## Calculated values of volume per atom, elastic constant C44 and Young's modulus across crystals of four elements

We compute the volume per atom, elastic constant C44 and Young's modulus of 9 crystals of four elements with PET-OMat-S, using UPET 0.3.1, and collect the results in the table below. The mean atomic mass does not come from the calculations but follows directly from the formula.

| crystal | volume per atom (Å³) | mean atomic mass (u) | C44 (GPa) | Young's modulus (GPa) |
|---|---|---|---|---|
| K4BeAsP (R3m) | 33.9 | 39 | 5 | 21 |
| Mg5CdTe5Se (P31m) | 33.5 | 79 | 11 | 35 |
| MgCdC2S6 (R-3) | 19.8 | 35 | 13 | 47 |
| CdW6SnSe6 (P-6) | 21.7 | 129 | 20 | 55 |
| Mg4SiSn3P8 (P3m1) | 24.7 | 46 | 21 | 59 |
| Mn2Al2GaPb (P4mm) | 17.0 | 73 | 33 | 111 |
| LiZnAsO4 (I-4) | 13.4 | 30 | 36 | 60 |
| ScNbInC (P-6m2) | 17.1 | 66 | 57 | 171 |
| MnFe7CoNi5 (P4mm) | 11.1 | 57 | 120 | 204 |

The Young's modulus and the elastic constant C44 follow a common trend: where the Young's modulus is higher, the elastic constant C44 is usually higher too. Compared with LiZnAsO4, Mn2Al2GaPb has a higher Young's modulus (111 GPa against 60 GPa), yet a lower elastic constant C44 (33 GPa against 36 GPa), contrary to the trend.